For 15 crystals of the Cu3Au type I calculated the mean nearest-neighbour distance, longitudinal speed of sound and bulk modulus with SevenNet-0, using SevenNet, and collected the results below.

| crystal | mean nearest-neighbour distance (Å) | longitudinal speed of sound (km/s) | bulk modulus (GPa) |
|---|---|---|---|
| TiPt3 | 2.7952 | 4.275 | 235 |
| Zr3Ga | 3.0844 | 4.191 | 101 |
| FeCo3 | 2.5112 | 5.519 | 200 |
| TiAl3 | 2.8138 | 5.675 | 96 |
| MnNi3 | 2.5165 | 5.527 | 181 |
| Li3Cu | 2.7796 | 4.136 | 30 |
| CrAu3 | 2.9113 | 2.863 | 120 |
| VAg3 | 2.8998 | 4.046 | 107 |
| MnPd3 | 2.7817 | 3.718 | 92 |
| NiPd3 | 2.7305 | 4.964 | 191 |
| NiPt3 | 2.7410 | 4.232 | 241 |
| MnPt3 | 2.7819 | 3.999 | 222 |
| Al3Ni | 2.7162 | 5.667 | 104 |
| ScIn3 | 3.2109 | 3.199 | 61 |
| YIn3 | 3.2917 | 3.083 | 52 |

Longitudinal speed of sound and mean nearest-neighbour distance tend to move in opposite directions here. The crystals with a higher longitudinal speed of sound mostly show a smaller mean nearest-neighbour distance. TiAl3 and NiPt3 go against this. TiAl3 has the higher longitudinal speed of sound of the two (5.675 km/s against 4.232 km/s), yet its mean nearest-neighbour distance is larger: 2.8138 Å against 2.7410 Å. Zr3Ga and MnPd3 are another exception: Zr3Ga has the higher longitudinal speed of sound (4.191 km/s against 3.718 km/s), yet its mean nearest-neighbour distance is larger (3.0844 Å against 2.7817 Å). With only one element changing down its group, the mean nearest-neighbour distance goes up step by step: MnNi3 2.5165 Å, MnPd3 2.7817 Å, MnPt3 2.7819 Å. The mean nearest-neighbour distance runs from 2.5112 Å for FeCo3 up to 3.2917 Å for YIn3.